For 8 point defects in crystals that contain iron, the table lists maximum atomic spin moment and density of states near the Fermi level. These are calculated values, obtained with MS2 in VASP 6.6.1. These calculations start from structures relaxed earlier with PBEsol.

| crystal | crystal structure | defect | max. spin moment of an atom (μB) | DOS within 0.4 eV of the Fermi level (states/eV per atom) |
|---|---|---|---|---|
| GeFe2O4 | spinel | In-doped, cell of 28 atoms | 3.70 | 0.28 |
| MnFePdSi | F-43m | 25% Pt | 3.35 | 0.36 |
| FeCoNiPd | Pmmm | 25% Au | 3.08 | 0.42 |
| AlFeCu3Pd3 | P-4m2 | 16.7% Ga | 3.17 | 0.48 |
| Fe2Co3Cu3 | P-4m2 | 16.7% Ni | 2.83 | 0.59 |
| VFe2Sn | Heusler | 25% Sb | 0.68 | 0.65 |
| FeNi6Sb | P4/mmm | Sb-on-Fe antisite, cell of 32 atoms | 3.14 | 0.73 |
| LaFeNi4 | P-6m2 | 12.5% Co | 2.77 | 0.82 |

The maximum atomic spin moment is largest for In-doped GeFe2O4, at 3.70 μB, and smallest for VFe2Sn with 25% Sb, at 0.68 μB. In most cases a higher density of states near the Fermi level goes with a smaller maximum atomic spin moment, although there are exceptions. The Sb-on-Fe antisite in FeNi6Sb has a higher density of states near the Fermi level than Fe2Co3Cu3 with 16.7% Ni (0.73 states/eV per atom against 0.59 states/eV per atom), but its maximum atomic spin moment, 3.14 μB, is larger than that of Fe2Co3Cu3 with 16.7% Ni, 2.83 μB.